For 7 crystals of space group P-43m, the table gives the band gap, formation energy and mean nearest-neighbour distance calculated with PBE+D3 in GPAW 26.7.0.

| crystal | band gap (eV) | formation energy (eV/atom) | mean nearest-neighbour distance (Å) |
|---|---|---|---|
| Ga3InSb4 | 0.00 | -0.1546 | 2.7015 |
| Ga3InAs4 | 0.00 | -0.3172 | 2.5114 |
| ZnHg3S4 | 0.16 | -0.3909 | 2.4235 |
| Ga3InP4 | 1.13 | -0.3770 | 2.4164 |
| Zn3HgS4 | 1.35 | -0.7157 | 2.3667 |
| Zn4SeS3 | 1.87 | -0.8439 | 2.3502 |
| Ga3InN4 | 0.87 | -0.3082 | 2.0135 |

Of all entries, Ga3InSb4 has the largest mean nearest-neighbour distance, at 2.7015 Å, and Ga3InN4 the smallest, at 2.0135 Å. Crystals with a larger band gap mostly have a smaller mean nearest-neighbour distance. Against the tendency, Zn3HgS4 has a larger band gap than Ga3InN4 (1.35 eV against 0.87 eV) and still a mean nearest-neighbour distance that is larger, 2.3667 Å against 2.0135 Å.